# Films that contain selenium: electron affinity, minimum direct gap and ionisation energy

This data set holds 13 films that contain selenium with their electron affinity, minimum direct gap and ionisation energy, all calculated with PBE using Quantum ESPRESSO 7.5. All crystal structures came from an earlier relaxation with PBEsol.

| crystal | crystal structure | film | electron affinity (eV) | minimum direct gap (eV) | ionisation energy (eV) |
|---|---|---|---|---|---|
| Mg2SeS(11-20) | R-3m | 9.4 Å | 3.75 | 1.1 | 4.9 |
| SnPbSeS(11-20) | R3m | 8.4 Å | 3.49 | 1.1 | 4.4 |
| Cd2TeSe(11-20) | P3m1 | 6.7 Å | 3.82 | 1.7 | 5.6 |
| Pb3TeSeS(100) | I4mm | 8.7 Å | 3.85 | 0.9 | 4.6 |
| Ca4Sb2Se(11-20) | P-6m2 | 12.4 Å | 2.74 | 0.9 | 3.6 |
| CdPbSeS(11-20) | R3m | 6.0 Å | 3.50 | 1.9 | 5.0 |
| Pb2TeSe(11-20) | R-3m | 8.9 Å | 3.76 | 1.0 | 4.7 |
| Mg2TeSe(11-20) | – | 9 Å, Se at the surface | 3.36 | 2.7 | 6.1 |
| Sb4Te3Se3(010) | C2/m | 8.3 Å | 4.08 | 0.8 | 4.8 |
| Sn2TeSe(11-20) | R-3m | 8.7 Å | 3.92 | 0.6 | 4.5 |
| BaSeO3(100) | P2_1/m | 8.9 Å | 0.95 | 4.0 | 5.0 |
| CdSe(10-10) | wurtzite | 14.9 Å | 4.58 | 1.1 | 5.6 |
| Pb5TeSe4(100) | C2/m | 12.6 Å | 3.87 | 0.7 | 4.6 |

Where the ionisation energy was higher, the minimum direct gap was mostly larger too. An example that did not follow was Sb4Te3Se3(010) against SnPbSeS(11-20). The ionisation energy was 4.8 eV for Sb4Te3Se3(010) and 4.4 eV for SnPbSeS(11-20), yet the minimum direct gap of Sb4Te3Se3(010) (0.8 eV) was smaller than that of SnPbSeS(11-20) (1.1 eV).

Of the crystals in the table, 3 contain cadmium. Their mean ionisation energy was 5.4 eV, against 4.7 eV for the others. At the two ends of the range of ionisation energy stood Mg2TeSe(11-20) with 6.1 eV and Ca4Sb2Se(11-20) with 3.6 eV.